**Films that contain tantalum: work function and density of states near the Fermi level**

The table below lists the work function and density of states near the Fermi level of 8 films that contain tantalum. All values were calculated with PBEsol in the unnamed code.

```json
[
  {"crystal": "Ti2Ta4C3(10-10)", "crystal structure": "–", "film": "8 Å, Ti at the surface", "work function (eV)": 3.256, "DOS within 0.2 eV of the Fermi level (states/eV per atom)": 0.78},
  {"crystal": "Ti3Ta2NbC3(11-20)", "crystal structure": "–", "film": "9 Å, Nb at the surface", "work function (eV)": 3.336, "DOS within 0.2 eV of the Fermi level (states/eV per atom)": 0.79},
  {"crystal": "Ta2C(10-10)", "crystal structure": "–", "film": "8 Å, Ta at the surface", "work function (eV)": 3.764, "DOS within 0.2 eV of the Fermi level (states/eV per atom)": 0.82},
  {"crystal": "TiTaWC3(11-20)", "crystal structure": "P3m1", "film": "6.2 Å", "work function (eV)": 4.263, "DOS within 0.2 eV of the Fermi level (states/eV per atom)": 0.43},
  {"crystal": "Hf3Ta2NbSi4(100)", "crystal structure": "–", "film": "14 Å, Nb at the surface", "work function (eV)": 4.333, "DOS within 0.2 eV of the Fermi level (states/eV per atom)": 0.74},
  {"crystal": "Ta2NbSi2Ge4(001)", "crystal structure": "–", "film": "13 Å, Ge at the surface", "work function (eV)": 4.382, "DOS within 0.2 eV of the Fermi level (states/eV per atom)": 0.68},
  {"crystal": "TaWMo2(110)", "crystal structure": "Heusler", "film": "4.5 Å", "work function (eV)": 4.547, "DOS within 0.2 eV of the Fermi level (states/eV per atom)": 0.91},
  {"crystal": "Ta10Ga2B3P5(11-20)", "crystal structure": "–", "film": "8 Å, Ga at the surface", "work function (eV)": 4.820, "DOS within 0.2 eV of the Fermi level (states/eV per atom)": 0.63}
]
```

Among these crystals, the work function is largest for Ta10Ga2B3P5(11-20), where it reaches 4.820 eV. It is smallest for Ti2Ta4C3(10-10), at 3.256 eV. The work function and the density of states near the Fermi level show no clear connection in these results. It helps to compare groups. Among the 4 crystals that contain carbon, the work function averages 3.655 eV, whereas the remaining crystals average 4.521 eV.